For each of 10 crystals that contain oxygen, the band gap and density given in the table were obtained from PBE calculations carried out with CP2K 2026.2.

| crystal | structure | band gap (eV) | density (g/cm³) |
|---|---|---|---|
| Na2Li2SO | R-3m | 1.75 | 1.78 |
| Ca2TiSbO6 | P4/mmm | 0.00 | 4.33 |
| La4S5O | Cm | 2.15 | 4.67 |
| MgZn3O4 | Cm | 1.22 | 4.75 |
| TaNbAg2O6 | C2 | 1.55 | 5.87 |
| Sr2IrS2O2 | I4/mmm | 0.00 | 6.03 |
| Ba2ZrVO6 | P4/mmm | 0.00 | 6.09 |
| YTaO4 | P2_1 | 3.23 | 7.66 |
| NbWO4 | Pmmm | 0.00 | 8.15 |
| AlBiO3 | cubic perovskite | 1.55 | 8.58 |

For the crystals listed, density and band gap appear to be unrelated, at least in any clear way.